A look at minimum direct gap and formation energy in crystals that contain tungsten

For 6 crystals that contain tungsten, the minimum direct gap and formation energy listed here come from calculations with PBE, carried out in GPAW. The mean atomic mass shown alongside follows from the formula alone and is not a calculated result.

```
crystal           minimum direct gap (eV)  formation energy (eV/atom)  mean atomic mass (u)
WMoPb2O8 (I-4)                      2.998                       -1.88                  68.5
Zn2WMoO8 (I-4)                      2.951                       -1.77                  44.9
Na2WSnO6 (R-3)                      2.941                       -1.93                  44.5
KLaMgWO6 (F-43m)                    2.638                       -2.59                  48.2
TiWO5 (Pmma)                        0.695                       -2.36                  44.5
WMoO6 (P4/n)                        0.511                       -2.03                  47.0
```

As a rule, crystals with a larger minimum direct gap here also have a higher formation energy, though the pattern is not without exceptions. The trend does not always hold. KLaMgWO6 has a larger minimum direct gap than WMoO6 (2.638 eV against 0.511 eV), yet its formation energy is lower: -2.59 eV/atom compared with -2.03 eV/atom.

KLaMgWO6 has the lowest formation energy in the table (-2.59 eV/atom), and Zn2WMoO8 the highest (-1.77 eV/atom). Taken as a group, the 3 crystals that contain molybdenum reach an average formation energy of -1.89 eV/atom, whereas the rest average -2.29 eV/atom.

The calculations leave aside whether these crystals can all be synthesised, and indeed some of them are known only on paper.